# Density of states near the Fermi level, degree of spin polarisation near the Fermi level and maximum atomic spin moment of crystals that contain selenium

Here are 10 crystals that contain selenium, each with its density of states near the Fermi level, degree of spin polarisation near the Fermi level and maximum atomic spin moment. The numbers come from calculations with LDA, run in SIESTA. Before these calculations, the structures had already been relaxed with rev-vdW-DF2.

```
crystal        structure  DOS within 0.2 eV of the Fermi level (states/eV per atom)  degree of spin polarisation (%)  max. spin moment of an atom (μB)
MnPSe3               R-3                                                       0.42                             47.2                               4.2
Zn3CrTl2Se4        P-4m2                                                       0.42                              8.1                               3.9
FeSe           rock salt                                                       1.89                             74.7                               2.8
CrTl2Ni3Se4        P-4m2                                                       0.95                             37.4                               2.8
FeSe           NiAs type                                                       1.16                             39.3                               2.1
FeWSeS3             P3m1                                                       0.50                             42.8                               1.6
FeSe            wurtzite                                                       0.80                             24.3                               1.3
ZrVSe2S2           P-3m1                                                       0.35                             55.5                               1.2
HfVSe2S2           P-3m1                                                       0.33                             48.0                               1.1
FeSe         zinc blende                                                       1.15                              1.3                               0.3
```

The degree of spin polarisation near the Fermi level and the density of states near the Fermi level do not follow each other in any obvious way. The density of states near the Fermi level is highest for FeSe (rock salt) (1.89 states/eV per atom) and lowest for HfVSe2S2 (0.33 states/eV per atom).

Computing a crystal's properties does not show that it can be made. Several of these crystals exist only on paper.